# Calculated net spin moment per atom and density of states near the Fermi level of films with (0001) faces

Here is what I got for 12 films with (0001) faces. The table lists their net spin moment per atom and density of states near the Fermi level, all calculated with LDA in FLEUR MaX-R8.1. I took the crystal structures from an earlier relaxation with PBEsol and did not relax them again.

| crystal | crystal structure | film | net moment per atom (μB) | DOS within 0.2 eV of the Fermi level (states/eV per atom) |
|---|---|---|---|---|
| Co2Ni3(0001) | – | 10 Å, Co at the surface | 1.04 | 1.4 |
| Ni(0001) | – | 10 Å, Ni at the surface | 0.62 | 2.0 |
| Pr2O3(0001) | P-3m1 | 5.9 Å | 0.80 | 4.2 |
| CoNiRu(0001) | – | 12 Å, Ru at the surface | 0.54 | 1.4 |
| Co(0001) | P6_3/mmc | 13.9 Å | 1.57 | 0.9 |
| CoRh2Si2(0001) | – | 10 Å, Co at the surface | 0.00 | 0.8 |
| Tb(0001) | hcp | 5.6 Å | 6.10 | 9.8 |
| Ni3Au2(0001) | – | 10 Å, Au at the surface | 0.33 | 1.3 |
| CoNi2(0001) | – | 12 Å, Ni at the surface | 0.97 | 1.3 |
| CoNi3(0001) | P6_3/mmc | 4.0 Å | 0.90 | 1.6 |
| La3Ce2(0001) | – | 15 Å, Ce at the surface | 0.34 | 4.0 |
| NiPt2(0001) | CdI2 type | 12.9 Å | 0.46 | 1.7 |

The density of states near the Fermi level tells you little about the net spin moment per atom in this table. I don't see a consistent pattern. Of all the entries, Tb(0001) comes out with the largest net spin moment per atom (6.10 μB), while the smallest net spin moment per atom belongs to CoRh2Si2(0001) (0.00 μB).